## Exercise: shear modulus and lattice parameter c for crystals of space group Pnnm

This exercise uses 8 crystals of space group Pnnm. Their shear modulus and lattice parameter c come from calculations with PBE in the unnamed code.

\begin{tabular}{lrr}
\hline
crystal & shear modulus (GPa) & c (Å) \\
\hline
La4Se3N2 & 29.63 & 4.13 \\
OsAs2 & 119.18 & 3.05 \\
RuP2 & 138.95 & 2.90 \\
La4N2O3 & 26.69 & 3.70 \\
RuSb2 & 77.84 & 3.23 \\
FeAs2 & 112.85 & 2.89 \\
La4Te3N2 & 25.93 & 4.22 \\
RuAs2 & 106.31 & 3.01 \\
\hline
\end{tabular}

The shear modulus ranges from 25.93 GPa for La4Te3N2 to 138.95 GPa for RuP2. There is a trend. A larger lattice parameter c tends to go with a lower shear modulus. Not every pair follows the trend. Take La4Se3N2 and La4N2O3, with a lattice parameter c of 4.13 Å and 3.70 Å. The shear modulus values are 29.63 GPa and 26.69 GPa. So the shear modulus of La4Se3N2 is higher, against the trend. Split the table in two. The 3 crystals that contain lanthanum have a mean shear modulus of 27.42 GPa. The rest have 111.03 GPa.